The following table gathers 20 point defects in crystals that contain aluminium, together with their distance to the site's neighbours and change in volume per atom as calculated at the r2SCAN level in VASP.

| crystal | crystal structure | defect | mean distance to neighbours (Å) | change in volume (%) |
|---|---|---|---|---|
| AlGa3S6 | R3 | Pb-doped, cell of 30 atoms | 2.766 | 4.0 |
| YScAl4N6 | Cm | S-doped, cell of 36 atoms | 2.322 | 3.2 |
| ScAl2N3 | Immm | Sn-doped, cell of 30 atoms | 2.168 | 2.8 |
| Al3Ni2 | R-3m | 12.5% Pd | 2.650 | 1.9 |
| AlInAs2 | R3m | 7.14% Sn | 2.688 | 1.7 |
| Zn3Al2S6 | R3 | As-doped, cell of 33 atoms | 2.342 | 1.7 |
| Zr2Al4C5 | R-3m | 8.33% Sn | 2.190 | 1.6 |
| Al3GaAs2P2 | Pm | Sn-doped, cell of 32 atoms | 2.588 | 1.6 |
| AlF3 | R-3c | Si-doped, cell of 32 atoms | 1.881 | 1.6 |
| AlIn7N8 | P-42m | 14.3% Hg | 2.298 | 1.4 |
| AlRu | CsCl type | 6.25% Nb | 2.624 | 1.3 |
| AlInAsP | R3m | Ge-doped, cell of 28 atoms | 2.531 | 0.9 |
| LaY2AlO6 | R3 | 8.33% N | 2.260 | 0.8 |
| Al3Ga2InN6 | Cm | O-doped, cell of 36 atoms | 2.053 | 0.4 |
| Al2PtRu | Heusler | 6.25% Ga | 2.610 | 0.2 |
| TiTa7Al2C6 | P3m1 | 5.56% N | 2.214 | -0.1 |
| Ti4AlN3 | P6_3/mmc | 16.7% Ga | 2.895 | -0.2 |
| YAl3 | P6_3/mmc | Ga-doped, cell of 24 atoms | 3.014 | -0.2 |
| Ti3Al | P6_3/mmc | Ge-doped, cell of 24 atoms | 2.836 | -0.7 |
| K2Al2Sb2O7 | P-3m1 | Si-doped, cell of 26 atoms | 1.652 | -1.5 |

The change in volume per atom and the distance to the site's neighbours do not appear to be related in any clear way for these crystals. As for the distance to the site's neighbours, the two ends of the range are marked by Ga-doped YAl3 with 3.014 Å and by Si-doped K2Al2Sb2O7 with 1.652 Å.